**Results for crystals of three elements: minimum direct gaps**

Calculated minimum direct gaps are given for 11 crystals of three elements. The calculations used optB88-vdW and were run in VASP. All calculations used geometries relaxed beforehand with rVV10. The mean atomic mass is not a calculated quantity. It follows directly from the chemical formula.

| crystal | mean atomic mass (u) | minimum direct gap (eV) |
|---|---|---|
| GeBi2Te4 (R-3m) | 143 | 0.5 |
| WMoTe4 (P-3m1) | 132 | 0.8 |
| Lu2Ge2O5 (P-3m1) | 64 | 1.0 |
| WMoSe4 (P-3m1) | 99 | 1.2 |
| Sc2Ge2O5 (P-3m1) | 35 | 1.2 |
| WMoS4 (P-3m1) | 68 | 1.4 |
| CdSnO2 (P4/nmm) | 66 | 1.4 |
| CdSn5O6 (Pm) | 67 | 1.4 |
| WMo3O12 (Pm) | 41 | 2.3 |
| WMoO6 (Pm) | 47 | 2.4 |
| AlB2N3 (Amm2) | 15 | 2.5 |

In general, the mean atomic mass is lower where the minimum direct gap is larger. The relation is a tendency, not a rule. The tendency does not hold for WMoS4 compared with Lu2Ge2O5. With a larger minimum direct gap (1.4 eV, against 1.0 eV for Lu2Ge2O5), WMoS4 has a higher mean atomic mass, 68 u against 64 u. Along WMoS4 1.4 eV, WMoSe4 1.2 eV, WMoTe4 0.8 eV, the minimum direct gap drops from one member to the next.